### Results for films that contain tin: density of states near the Fermi level, maximum atomic spin moment and mean nearest-neighbour distance

Below, the density of states near the Fermi level, maximum atomic spin moment and mean nearest-neighbour distance are listed for 12 films that contain tin. These values were obtained from calculations with PBEsol in the unnamed plane-wave code.

```
crystal              crystal structure                     film  DOS within 0.2 eV of the Fermi level (states/eV per atom)  max. spin moment of an atom (μB)  mean nearest-neighbour distance (Å)
ThCo2Sn2(100)                   P4/nmm                    4.4 Å                                                       0.93                              0.12                                2.469
Ti3Sn(110)                       Fm-3m                    4.6 Å                                                       1.36                              0.17                                2.654
Co3Ru3Si3Ge2Sn(100)                  –  14 Å, Sn at the surface                                                       0.57                              0.61                                2.341
CoCuSn4(101)                    P4/mmm                    3.6 Å                                                       0.78                              0.63                                2.607
CoRu2Sn(110)                   Heusler                    4.3 Å                                                       1.59                              1.55                                2.484
Ti3Mn3Sn2(0001)                      –   8 Å, Ti at the surface                                                       0.94                              1.77                                2.527
Mn3Fe3Sn2(0001)                      –   8 Å, Fe at the surface                                                       0.95                              2.06                                2.488
FeSn(10-10)                     P6/mmm                   12.0 Å                                                       0.78                              2.12                                2.573
Fe4GeSn3(10-11)                      –   8 Å, Ge at the surface                                                       0.89                              2.22                                2.485
Fe6GeSn(0001)                        –   8 Å, Ge at the surface                                                       0.77                              2.45                                2.482
Mn3Sn(0001)                          –   8 Å, Mn at the surface                                                       1.13                              2.62                                2.514
Mn5Al3Co10Sn2(110)                   –  10 Å, Sn at the surface                                                       0.85                              2.81                                2.410
```

The largest maximum atomic spin moment in the table is found for Mn5Al3Co10Sn2(110) (2.81 μB), and the smallest for ThCo2Sn2(100) (0.12 μB). Within this table, the mean nearest-neighbour distance gives no clear indication of the maximum atomic spin moment. For the 4 crystals that contain manganese, the mean maximum atomic spin moment is 2.31 μB. For the remaining ones, it is 1.23 μB.